The volume per atom, density and formation energy reported here for 15 crystals of three elements are calculated values. I obtained them with PET-OMAD-S, as implemented in UPET, and list them in the table. The mean atomic mass column requires no calculation, as it is determined by the formula of each crystal.

```
crystal	structure	volume per atom (Å³)	mean atomic mass (u)	density (g/cm³)	formation energy (eV/atom)
Sr3CaSi8	C222	21.51	43.97	3.39	-0.4246
Cs3LaBr6	Fm-3m	48.36	101.71	3.49	-1.7995
Zn2SeS	I-42d	20.72	60.45	4.84	-0.7461
Si2GeN4	spinel	8.78	26.40	4.99	-0.8880
Zn4BeSe5	I-4m2	21.22	66.54	5.21	-0.6855
Al2CuPd	P-3m1	15.74	55.98	5.91	-0.3112
Ga7BN8	Pm	10.55	38.18	6.01	-0.6202
CaHfH6	C2/m	7.67	28.08	6.08	-0.4281
Al3Cu2Ag	P2/m	14.16	52.65	6.17	-0.1216
Cd2TeSe	R-3m	24.61	107.85	7.28	-0.3507
Hg5Se2S3	Cm	26.66	125.71	7.83	-0.1897
WSiC2	P-4m2	11.56	58.99	8.47	0.2823
InPd2As	Pmn2_1	17.41	100.65	9.60	-0.4626
Ta2Nb4C3	C2/m	13.75	85.51	10.32	-0.5830
TaMoSi	P-62m	15.02	101.66	11.24	-0.5882
```

Crystals with a higher mean atomic mass tend to have a larger volume per atom as well, although the trend is not strict. This does not hold for Ta2Nb4C3 and Sr3CaSi8. Although Ta2Nb4C3 has the higher mean atomic mass (85.51 u against 43.97 u), its volume per atom (13.75 Å³) is smaller than that of Sr3CaSi8 (21.51 Å³).